# Comparison of films with (110) faces by ionisation energy, minimum direct gap and electron affinity

This entry collects 15 films with (110) faces. For each one, the ionisation energy, minimum direct gap and electron affinity were calculated with PBE, and the runs were done in GPAW.

| crystal | crystal structure | film | ionisation energy (eV) | minimum direct gap (eV) | electron affinity (eV) |
|---|---|---|---|---|---|
| C(110) | diamond | 12.6 Å, H-capped | 3.026 | 2.05 | 0.97 |
| MgO(110) | – | 10 Å, Mg at the surface | 4.657 | 2.07 | 2.59 |
| ZrO2(110) | I4_1/amd | 7.1 Å | 5.896 | 3.22 | 2.67 |
| MgTe(110) | zinc blende | 9.2 Å | 5.861 | 2.57 | 3.29 |
| Si(110) | diamond | 9.7 Å, H-capped | 4.728 | 1.08 | 3.64 |
| GaP(110) | zinc blende | 15.6 Å | 5.272 | 1.77 | 4.05 |
| GaAs(110) | zinc blende | 10.2 Å | 4.936 | 0.93 | 4.08 |
| BN(110) | zinc blende | 11.5 Å | 6.668 | 2.94 | 4.19 |
| InP(110) | zinc blende | 16.8 Å | 5.176 | 0.90 | 4.28 |
| SiS2(110) | – | 14 Å, S at the surface | 6.774 | 2.51 | 4.30 |
| SiO2(110) | I-4 | 12.5 Å | 8.114 | 3.79 | 4.35 |
| InAs(110) | zinc blende | 6.6 Å | 4.914 | 0.84 | 4.37 |
| AgGaS2(110) | I-42d | 8.2 Å | 5.958 | 1.66 | 4.38 |
| AlAs(110) | zinc blende | 10.1 Å | 5.321 | 1.31 | 4.51 |
| TaAlO4(110) | I4_1md | 6.9 Å | 7.963 | 3.19 | 4.77 |

Of all entries, SiO2(110) has the highest ionisation energy (8.114 eV) and C(110) has the lowest ionisation energy (3.026 eV). As a rough rule in this set, the larger the minimum direct gap, the higher the ionisation energy, with some pairs breaking the pattern. A case that breaks the pattern is C(110). Its minimum direct gap of 2.05 eV is larger than the 0.90 eV of InP(110), and yet its ionisation energy, at 3.026 eV, is lower than the 5.176 eV of InP(110). Among these crystals, 4 contain oxygen. Their mean ionisation energy is 6.658 eV, while the rest have a mean ionisation energy of 5.330 eV. ZrO2(110) and TaAlO4(110) are almost equal in minimum direct gap, at 3.22 eV and 3.19 eV. In ionisation energy they are clearly apart, at 5.896 eV and 7.963 eV.